## Crystals of space group R-3m: maximum atomic spin moment and volume per atom

This table gives the maximum atomic spin moment and volume per atom of 10 crystals of space group R-3m as calculated with PBEsol in VASP 6.6.1. Unlike the other columns, the mean atomic mass needs no calculation. It is fixed by the chemical formula.

| crystal | max. spin moment of an atom (μB) | volume per atom (Å³) | mean atomic mass (u) |
|---|---|---|---|
| Ti2Mn3NiO8 | 4.3 | 10.91 | 32 |
| La2AlFeO6 | 2.6 | 10.93 | 46 |
| AlCo4 | 1.6 | 10.97 | 53 |
| Fe3Ni2 | 2.6 | 11.00 | 57 |
| MnFeCo3Ni3 | 2.7 | 10.59 | 58 |
| Fe5Cu3 | 2.5 | 11.18 | 59 |
| GdOF | 6.8 | 13.57 | 64 |
| MnCdSe2 | 4.2 | 20.64 | 81 |
| FeIr | 2.4 | 12.79 | 124 |
| CoIr3W2 | 0.9 | 14.31 | 167 |

Crystals with a higher mean atomic mass tend to have a larger volume per atom as well. MnFeCo3Ni3 and La2AlFeO6 go against this tendency: MnFeCo3Ni3 has the higher mean atomic mass (58 u against 46 u), yet its volume per atom is smaller, 10.59 Å³ against 10.93 Å³. The 5 crystals that contain iron have a mean volume per atom of 11.30 Å³, the others one of 14.08 Å³.